What follows are calculated density, formation energy and mean nearest-neighbour distance for 17 crystals that contain ruthenium. I did the calculations in GPAW 26.7.0 at the PBEsol level. The mean atomic mass is not something I calculated. It follows directly from the formula.

\begin{tabular}{lrrrrr}
\hline
crystal & structure & density (g/cm³) & formation energy (eV/atom) & mean atomic mass (u) & mean nearest-neighbour distance (Å) \\
\hline
CoRu2Mo & P-6m2 & 11.238 & 0.131 & 89.3 & 2.5756 \\
CoNiCuRu & I-4m2 & 10.367 & 0.211 & 70.6 & 2.5173 \\
Sr2CaRu3O9 & P4/mmm & 6.213 & -1.819 & 44.2 & 2.1005 \\
IrRuGePb & P4mm & 14.748 & 0.151 & 143.3 & 2.6691 \\
Al4CoRh2Ru & P4mm & 7.683 & -0.849 & 59.2 & 2.5339 \\
FeRu & Fd-3m & 10.693 & 0.168 & 78.5 & 2.5829 \\
PdPt2RuSi2Ge2 & Pm & 11.000 & -0.594 & 99.9 & 2.4297 \\
VRuSi & half-Heusler & 6.573 & -0.239 & 60.0 & 2.4539 \\
Zr3VRuMoSi3 & Pm & 6.994 & -0.794 & 67.3 & 2.5777 \\
Al6Cu2Ru & Cmmm & 4.456 & -0.208 & 43.3 & 2.4996 \\
NiRuSi & half-Heusler & 7.670 & 0.035 & 62.6 & 2.3638 \\
Ba3Ru2PbO9 & P-3m1 & 7.505 & -1.813 & 64.4 & 2.1571 \\
AlAgRhRu & F-43m & 9.841 & -0.040 & 84.7 & 2.6480 \\
Ta2Ru9W & P4/mmm & 14.210 & -0.130 & 121.3 & 2.6974 \\
Sr2TiRuO6 & P4/mmm & 5.907 & -2.565 & 42.0 & 2.0965 \\
CoNiRuSi6 & Imm2 & 5.315 & -0.469 & 43.0 & 2.3238 \\
RhRu5 & P-6m2 & 12.593 & -0.003 & 101.4 & 2.6197 \\
\hline
\end{tabular}

Ta2Ru9W comes out on top in mean nearest-neighbour distance at 2.6974 Å, while Sr2TiRuO6 sits at the bottom with 2.0965 Å. Where the mean atomic mass is higher, the mean nearest-neighbour distance is mostly larger as well. I'd point out PdPt2RuSi2Ge2 and Zr3VRuMoSi3 as a counterexample. PdPt2RuSi2Ge2 has a mean atomic mass of 99.9 u and Zr3VRuMoSi3 one of 67.3 u, while their mean nearest-neighbour distances are 2.4297 Å and 2.5777 Å, so the mean nearest-neighbour distance of PdPt2RuSi2Ge2 is smaller. Ba3Ru2PbO9 and Al6Cu2Ru likewise do not fit. Although the mean atomic mass of Ba3Ru2PbO9 is higher (64.4 u versus 43.3 u), Ba3Ru2PbO9 has a mean nearest-neighbour distance of 2.1571 Å, which is smaller than the 2.4996 Å I got for Al6Cu2Ru.